Here is what I got for 10 antimony-doped crystals. The table lists their substitution energy and distance to the site's neighbours, all calculated with PBE in GPAW.

\begin{tabular}{lrrrr}
\hline
crystal & crystal structure & defect & substitution energy (eV) & mean distance to neighbours (Å) \\
\hline
Ti4GeC3 & P-43m & Sb-doped, cell of 32 atoms & -0.07 & 2.58 \\
BiSeI & Pnma & Sb-doped, cell of 24 atoms & 0.29 & 2.95 \\
Ga4InAs5 & R3m & Sb-doped, cell of 30 atoms & 0.66 & 2.72 \\
SiGe & P-6m2 & Sb-doped, cell of 32 atoms & 0.72 & 2.61 \\
Sn4SeS7 & R3m & Sb-doped, cell of 24 atoms & 0.97 & 2.66 \\
Si & diamond & Sb-doped, cell of 32 atoms & 0.99 & 2.59 \\
Si2GeSnC2 & I-4m2 & Sb-doped, cell of 30 atoms & 1.07 & 2.17 \\
Si3Ge3C2 & P3m1 & Sb-doped, cell of 32 atoms & 1.21 & 2.52 \\
SiSnC2 & P3m1 & Sb-doped, cell of 32 atoms & 1.57 & 2.10 \\
CaCeZr2O7 & Imma & Sb-doped, cell of 44 atoms & 5.14 & 1.99 \\
\hline
\end{tabular}

I get the largest distance to the site's neighbours for Sb-doped BiSeI, 2.95 Å, and the smallest distance to the site's neighbours for Sb-doped CaCeZr2O7, 1.99 Å. I see a tendency for a higher substitution energy to come with a smaller distance to the site's neighbours, with a few entries that don't follow it. It doesn't hold for every pair. For Sb-doped Sn4SeS7 I get a substitution energy of 0.97 eV and a distance to the site's neighbours of 2.66 Å, for Sb-doped Ti4GeC3 a substitution energy of -0.07 eV and a distance to the site's neighbours of 2.58 Å, so Sb-doped Sn4SeS7 has the higher substitution energy but its distance to the site's neighbours is larger. The defects are neutral, and their energies refer to atoms exchanged with the pure elements.